Calculations with r2SCAN0 in VASP supplied the band gaps shown here for 12 crystals that contain mercury. All crystal structures had been relaxed with PBE before these calculations. Mean atomic mass is not a calculated result but follows from the chemical formula.

| crystal | structure | band gap (eV) | mean atomic mass (u) |
|---|---|---|---|
| CdHg3Te2Se2 | Cmm2 | 0.6 | 140.92 |
| CdHg3Te2SeS | Cm | 1.0 | 135.05 |
| HgZnTe2 | R3m | 1.5 | 130.29 |
| CdHg3Te2S2 | Cmm2 | 0.5 | 129.19 |
| Hg6SeS5 | P3m1 | 0.8 | 120.23 |
| HgCdSe2 | P3m1 | 1.4 | 117.74 |
| HgS | P6_3mc | 1.2 | 116.33 |
| La4ZnHgSe8 | I-4 | 3.1 | 103.81 |
| MgHgSe2 | P3m1 | 1.9 | 95.71 |
| ZnHgSeS | R3m | 1.5 | 94.25 |
| Ag5HgSbO6 | P-31c | 1.6 | 73.67 |
| MgZn2HgO4 | P3m1 | 1.8 | 52.46 |

Among all entries, La4ZnHgSe8 shows the largest band gap (3.1 eV) and CdHg3Te2S2 the smallest (0.5 eV). Sorting by band gap shows a tendency: the larger the band gap, the lower the mean atomic mass, with some departures.

Consider La4ZnHgSe8 and Ag5HgSbO6. Although the band gap of La4ZnHgSe8 is larger (3.1 eV against 1.6 eV), its mean atomic mass is higher: 103.81 u against 73.67 u. Of the entries, 4 contain zinc. Their mean band gap is 2.0 eV, against 1.1 eV for the remainder.